**Crystals of the NiAs type that contain oxygen: calculated lattice parameter c, volume per atom, band gap and density**

The lattice parameter c, volume per atom, band gap and density of 6 crystals of the NiAs type that contain oxygen were determined by PBEsol calculations in VASP 6.6.1 and are presented below.

\begin{tabular}{lrrrr}
\hline
crystal & c (Å) & volume per atom (Å³) & band gap (eV) & density (g/cm³) \\
\hline
MgO & 5.11 & 9.471 & 4.297 & 3.53 \\
VO & 5.61 & 8.503 & 0.000 & 6.54 \\
TiO & 5.72 & 9.351 & 0.000 & 5.67 \\
CdO & 5.74 & 13.239 & 0.000 & 8.05 \\
SrO & 6.17 & 16.649 & 2.954 & 5.17 \\
BaO & 6.54 & 19.861 & 2.434 & 6.41 \\
\hline
\end{tabular}

The data indicate an inverse tendency: where the band gap is larger, the density is mostly lower. This tendency is not without exceptions. Although BaO has the larger band gap (2.434 eV against 0.000 eV for TiO), its density of 6.41 g/cm³ is higher than that of TiO, 5.67 g/cm³.